Calculations with PBEsol in VASP 6.6.1 gave effective electron mass, volume per atom and band gap for 12 crystals of space group Cm, as tabulated below.

| crystal | electron mass (mₑ) | volume per atom (Å³) | band gap (eV) |
|---|---|---|---|
| Ga3B3AsN5 | 0.397 | 11.14 | 0.6 |
| Al3In3SbAs2P3 | 0.099 | 25.05 | 0.7 |
| HfIn4Si2GeO14 | 0.337 | 12.97 | 2.5 |
| Y3ScSi6N8O6 | 0.982 | 11.48 | 2.6 |
| AlGa3InAs3P2 | 0.065 | 22.66 | 0.9 |
| Cd4Te3S | 0.057 | 31.68 | 0.3 |
| Y2Sc2AlN5 | 0.260 | 12.10 | 0.4 |
| Cd5HgSeS5 | 0.078 | 25.48 | 0.6 |
| Mg2Zn2CdO5 | 0.211 | 12.62 | 1.1 |
| Cd3Se2S | 0.071 | 27.06 | 0.6 |
| Mg2Zn5CdO8 | 0.183 | 12.35 | 0.8 |
| MgCd2Te2Se | 0.099 | 31.69 | 1.0 |

- In most pairs of crystals, the one with the larger effective electron mass has the smaller volume per atom.
- The tendency does not hold for MgCd2Te2Se and AlGa3InAs3P2. With effective electron mass values of 0.099 mₑ and 0.065 mₑ, the volume per atom of MgCd2Te2Se is larger: 31.69 Å³ against 22.66 Å³.
- Values of effective electron mass range from 0.057 mₑ for Cd4Te3S to 0.982 mₑ for Y3ScSi6N8O6.
- The 3 crystals that contain nitrogen have a mean effective electron mass of 0.546 mₑ. The others average 0.133 mₑ.